**Density and minimum direct gap across a set of crystals of space group C2/m**

For 14 crystals of space group C2/m, the table gives the density and minimum direct gap obtained from PBE calculations in CP2K. From the formula alone follows the mean atomic mass, which is therefore not a calculated quantity.

```
crystal     density (g/cm³)  minimum direct gap (eV)  mean atomic mass (u)
MgH4Cl2O2             1.748                      5.3                  14.6
Al2O3                 3.515                      4.7                  20.4
Sc4AlN5               4.202                      1.3                  27.7
Sc4GeO8               3.946                      3.4                  29.3
V2Zn2O7               3.980                      2.5                  31.3
HfTi3O8               5.588                      1.9                  37.5
V2Cd2O7               4.486                      2.6                  39.9
Li2TaNbN4             6.747                      1.2                  43.0
AlIn2Cu3O6            5.792                      0.9                  45.3
Ca3PbO4               5.336                      2.7                  48.9
Sr2TaGaO6             6.844                      4.1                  52.2
NaSn2BiO6             5.456                      2.1                  56.5
ZrHf3O8               8.290                      3.6                  62.9
LaTaO4                6.285                      4.2                  64.0
```

The mean atomic mass and the density tend to rise together: crystals with a higher mean atomic mass mostly show a higher density. The tendency does not hold for NaSn2BiO6 and Li2TaNbN4. Of the two, NaSn2BiO6 has the higher mean atomic mass (56.5 u against 43.0 u), while its density is lower: 5.456 g/cm³ against 6.747 g/cm³. For NaSn2BiO6, the volume per atom is 17.2 Å³, while for Li2TaNbN4 it is 10.6 Å³. That difference makes NaSn2BiO6 the less dense of the two despite its heavier atoms. Of the entries, 3 contain tantalum, and their mean density is 6.625 g/cm³, compared with 4.758 g/cm³ for the remaining crystals. Of all entries, ZrHf3O8 shows the highest density and MgH4Cl2O2 the lowest, with 8.290 g/cm³ and 1.748 g/cm³ respectively.

Whether every one of these crystals can actually be made is not something these calculations can show. Some of them exist only on paper.